Films with (110) faces that contain vanadium: calculated surface energy and mean nearest-neighbour distance

We calculated the surface energy and mean nearest-neighbour distance of 9 films with (110) faces that contain vanadium with PET-OMAD-S in UPET 0.3.1. The results are collected in the table below.

| crystal | crystal structure | film | surface energy (J/m²) | mean nearest-neighbour distance (Å) |
|---|---|---|---|---|
| VZn2Au(110) | P4/mmm | 7.7 Å | 1.55 | 2.622 |
| VRh8(110) | I4/mmm | 11.3 Å | 2.38 | 2.576 |
| V8Au(110) | I4/mmm | 18.8 Å | 2.93 | 2.518 |
| V(110) | bcc | 12.6 Å | 2.44 | 2.492 |
| TiVSi4(110) | F222 | 8.1 Å | 2.59 | 2.455 |
| TaV4(110) | C2/m | 12.2 Å | 2.52 | 2.431 |
| VMn(110) | CsCl type | 8.0 Å | 3.12 | 2.391 |
| TiVC2(110) | P4/mmm | 4.2 Å | 1.75 | 2.015 |
| YVO4(110) | I4_1/amd | 5.0 Å | 0.77 | 1.793 |

Among these crystals, the mean nearest-neighbour distance ranges from 1.793 Å for YVO4(110) to 2.622 Å for VZn2Au(110). Knowing the surface energy of a crystal in this table does not tell us much about its mean nearest-neighbour distance.